This section records the volume per atom, minimum optical phonon frequency and bulk modulus calculated for 18 crystals that contain carbon. All values came from MACE-MPA-0 calculations carried out in MACE.

| crystal | volume per atom (Å³) | min. optical phonon at Γ (cm⁻¹) | bulk modulus (GPa) |
|---|---|---|---|
| Mn2ReSnC (P4/mmm) | 12.8 | 50 | 132.79 |
| SiSnC2 (P-4m2) | 13.3 | 199 | 151.51 |
| Ti2NbSiC4 (P3m1) | 12.9 | 80 | 153.42 |
| TaNbSiC (Pmm2) | 14.5 | 70 | 154.86 |
| TaNb3P3C (R3m) | 14.9 | 47 | 160.18 |
| HfTaAlC (P-6m2) | 15.4 | 53 | 161.43 |
| VSi4C5 (Imm2) | 10.8 | 161 | 194.45 |
| AlFe6SnC2 (Fm-3m) | 11.1 | 81 | 201.31 |
| TaSi5C6 (P3m1) | 11.2 | 75 | 205.49 |
| Si7GeC8 (P3m1) | 10.8 | 89 | 210.28 |
| HfWC (Pnma) | 13.9 | 48 | 220.56 |
| ZrCrCN (P4/mmm) | 10.7 | 173 | 221.85 |
| Hf3Nb3C5 (Cm) | 12.9 | 124 | 239.66 |
| CrFeB7C (Pm) | 7.1 | 193 | 246.32 |
| Hf2Ti2CN3 (Pmm2) | 10.8 | 116 | 273.75 |
| TiTaCN (P4/mmm) | 10.3 | 142 | 308.83 |
| TaNbC2 (Pmm2) | 11.7 | 85 | 315.89 |
| TiTaNbC3 (P3m1) | 10.9 | 119 | 318.54 |

The largest volume per atom in the table was that of HfTaAlC (15.4 Å³), and the smallest was that of CrFeB7C (7.1 Å³). The minimum optical phonon frequency and the volume per atom generally moved in opposite directions: a higher minimum optical phonon frequency mostly went with a smaller volume per atom. One exception was SiSnC2, whose minimum optical phonon frequency of 199 cm⁻¹ was higher than the 89 cm⁻¹ of Si7GeC8, while its volume per atom, 13.3 Å³, was larger than that of Si7GeC8, 10.8 Å³.